Scope: 19 point defects in crystals that contain copper. Quantities: distance to the site's neighbours and change in volume per atom. All were calculated with PET-OMat-S in UPET 0.3.1.

| crystal | crystal structure | defect | mean distance to neighbours (Å) | change in volume (%) |
|---|---|---|---|---|
| GaCuI4 | I-4 | Sn-doped, cell of 30 atoms | 2.942 | 3.7 |
| MgCu4Sn | F-43m | Zn-doped, cell of 24 atoms | 2.905 | -1.6 |
| Ti3CoCuRu | P4mm | Sc-doped, cell of 24 atoms | 2.853 | 1.1 |
| Al2CuAg | P2/m | 12.5% Ge, +2.4% biaxial strain in the (001) plane | 2.853 | 0.6 |
| ZrCu5 | F-43m | Ti-doped, cell of 24 atoms | 2.838 | -1.3 |
| Al3CuRu | I4mm | Pb-doped, cell of 25 atoms | 2.835 | 3.9 |
| Al3CuPt | P-3m1 | Zn-doped, cell of 30 atoms | 2.781 | 0.1 |
| Al5CuWMo | P4/mmm | Co-doped, cell of 32 atoms | 2.762 | -0.9 |
| AlCu | R-3m | Ag-doped, cell of 32 atoms | 2.753 | 1.6 |
| Cu2AgSn | Pmm2 | 12.5% Zn | 2.753 | -2.0 |
| Cu3Pd | Cu3Au type | 8.33% Au | 2.694 | 3.0 |
| Cr4AlCuS8 | F-43m | Cd-doped, cell of 28 atoms | 2.622 | 2.3 |
| GaCuSe2 | I-42d | Te-doped, cell of 40 atoms | 2.592 | 1.2 |
| Cu2ZnSnS4 | I-42m | Pd-doped, cell of 40 atoms | 2.402 | 0.7 |
| Zr2Co6Cu6P7 | Pm | 14.3% C | 2.267 | -2.3 |
| Ba2CuSeO2 | P4/mmm | Cl-doped, cell of 24 atoms | 2.228 | 5.1 |
| Ba2YCu3O7 | Pmmm | 14.3% N | 1.905 | 0.6 |
| ZnCuO2 | P-4m2 | Al-doped, cell of 32 atoms | 1.794 | -0.8 |
| LiCuPO4 | P-1 | N-doped, cell of 28 atoms | 1.658 | 1.5 |

In this table the distance to the site's neighbours and the change in volume per atom show no clear relation. With 2.838 Å and 2.835 Å, Ti-doped ZrCu5 and Pb-doped Al3CuRu match in distance to the site's neighbours. In change in volume per atom they differ, at -1.3 % and 3.9 %.